Here we collect 14 crystals of four elements and list their volume per atom, bulk modulus and density. All values were calculated with SevenNet-0, using SevenNet.

| crystal | structure | volume per atom (Å³) | bulk modulus (GPa) | density (g/cm³) |
|---|---|---|---|---|
| Al5Cu3AgAu | Cm | 15.48 | 109.6 | 6.760 |
| GaIn3Sb2P2 | R3m | 29.62 | 42.1 | 5.044 |
| HfNbSi2O8 | I-4 | 9.85 | 223.7 | 6.401 |
| LuYSc2O6 | P-6m2 | 13.56 | 154.5 | 5.507 |
| Al2Ga2SiO8 | Cm | 10.34 | 167.4 | 4.317 |
| RbTlSnF6 | P3m1 | 18.29 | 22.2 | 5.270 |
| Ga3In3As5P | P1 | 25.97 | 51.4 | 5.112 |
| Hf2TiCN2 | P-3m1 | 11.32 | 306.4 | 10.880 |
| Sc2AlRuO6 | R3 | 10.76 | 187.3 | 4.846 |
| Al4Ni2PtRu | R-3m | 13.10 | 178.4 | 8.264 |
| Co3IrSi3Ge | R3 | 12.02 | 183.0 | 9.085 |
| Nb3Mo2C2N3 | Amm2 | 10.96 | 281.3 | 8.132 |
| BeFeNiSi | F-43m | 9.71 | 194.4 | 6.483 |
| CaZrAl2O6 | P4/mmm | 10.06 | 200.0 | 4.643 |

Here bulk modulus and volume per atom tend to go in opposite directions: where the bulk modulus is higher, the volume per atom is mostly smaller. Hf2TiCN2 and BeFeNiSi run against this: Hf2TiCN2 has the higher bulk modulus (306.4 GPa against 194.4 GPa), yet its volume per atom is larger (11.32 Å³ against 9.71 Å³). It helps to group the crystals. Those that contain gallium, 3 in all, have a mean bulk modulus of 87.0 GPa, while the others come to 185.5 GPa. These results do not tell us whether each crystal can be made. Some of them exist only as calculations.